Crystals of space group P4_12_12: mean nearest-neighbour distance, elastic constant C44 and Poisson's ratio

Calculated values of mean nearest-neighbour distance, elastic constant C44 and Poisson's ratio for 8 crystals of space group P4_12_12 follow. All runs used PBEsol in VASP 6.6.1.

```
crystal  mean nearest-neighbour distance (Å)  C44 (GPa)  Poisson's ratio
SiS2                                    2.12      34.07           0.1855
SiO2                                    1.62      71.05          -0.2359
GeO2                                    1.75      43.51           0.0710
LiScO2                                  1.96      30.09           0.3719
LiAlO2                                  1.81      59.20           0.2815
SiSe2                                   2.28      27.15           0.2009
LiInO2                                  1.97      23.65           0.3528
CO2                                     1.37     194.15           0.1122
```

SiSe2 has the largest mean nearest-neighbour distance in the table (2.28 Å), and CO2 has the smallest (1.37 Å). As a rule, a larger mean nearest-neighbour distance goes with a lower elastic constant C44 in this table. One exception: SiS2 has a larger mean nearest-neighbour distance than LiScO2 (2.12 Å against 1.96 Å), while its elastic constant C44 is higher (34.07 GPa against 30.09 GPa).